# Results for crystals that contain tungsten: maximum zone-centre phonon frequency without LO shift and minimum optical phonon frequency

For this part of the work we calculated the maximum zone-centre phonon frequency without LO shift and minimum optical phonon frequency of 20 crystals that contain tungsten, using PET-OMat-S as implemented in UPET, and the results are collected in the table below. No calculation stands behind the mean atomic mass, which we obtained from the formula of each crystal.

```
crystal       structure  mean atomic mass (u)  max. phonon at Γ, no LO shift (cm⁻¹)  min. optical phonon at Γ (cm⁻¹)
TcWO6            P4/mmm                 47.10                                 934.5                           -97.03
IrRuW2O8           Cmm2                 65.75                                 805.8                           152.75
TiNiRuW           F-43m                 97.87                                 213.1                            65.81
TaCu6W           P4/mmm                 93.26                                 245.1                           -63.18
WMo7               P2/m                106.94                                 254.3                           102.63
CrGa8W             C2/m                 79.36                                 208.3                            54.79
HfRuWN3            I4mm                 84.24                                 746.8                           -84.53
Ba2WPbO6           I4/m                 76.17                                 757.2                           -58.76
WMoSi      half-Heusler                102.62                                 242.8                           179.35
TiAl2W             Pmmm                 71.42                                 352.2                           -69.99
HfWTe8             P422                138.31                                 171.3                            63.85
TiAlW              Fmm2                 86.23                                 337.2                            68.24
WMoO6              P4cc                 46.97                                 977.0                          -107.34
Nb2W              P-3m1                123.22                                 205.8                           133.02
Nb2WCN2            Amm2                 68.28                                 634.4                           214.93
CrAl8W             C2/m                 45.17                                 372.0                            92.14
Cu2PtWO6            R-3                 60.20                                 705.0                            80.88
TaCoW              P3m1                141.24                                 213.1                            28.65
HfW2SiO10          Pmm2                 52.45                                 961.6                          -454.03
W6Si2Ge           P-62m                136.87                                 367.1                            41.26
```

The highest maximum zone-centre phonon frequency without LO shift in the table belongs to WMoO6 (977.0 cm⁻¹), and the lowest to HfWTe8 (171.3 cm⁻¹). As the maximum zone-centre phonon frequency without LO shift becomes higher, the mean atomic mass generally becomes lower, though a few crystals may depart from this pattern. Against this trend, W6Si2Ge combines a higher maximum zone-centre phonon frequency without LO shift than CrGa8W (367.1 cm⁻¹ versus 208.3 cm⁻¹) with a mean atomic mass that is higher (136.87 u versus 79.36 u). If we group together the 6 crystals that contain oxygen, their mean maximum zone-centre phonon frequency without LO shift comes to 856.9 cm⁻¹, while the other crystals average 326.0 cm⁻¹. CrGa8W and Nb2W have almost the same maximum zone-centre phonon frequency without LO shift (208.3 cm⁻¹ and 205.8 cm⁻¹), yet their mean atomic mass differs clearly, at 79.36 u and 123.22 u. This table reports the computed phonon frequencies, with imaginary frequencies given as negative numbers. Any such value indicates that the structure is not stable in its present form.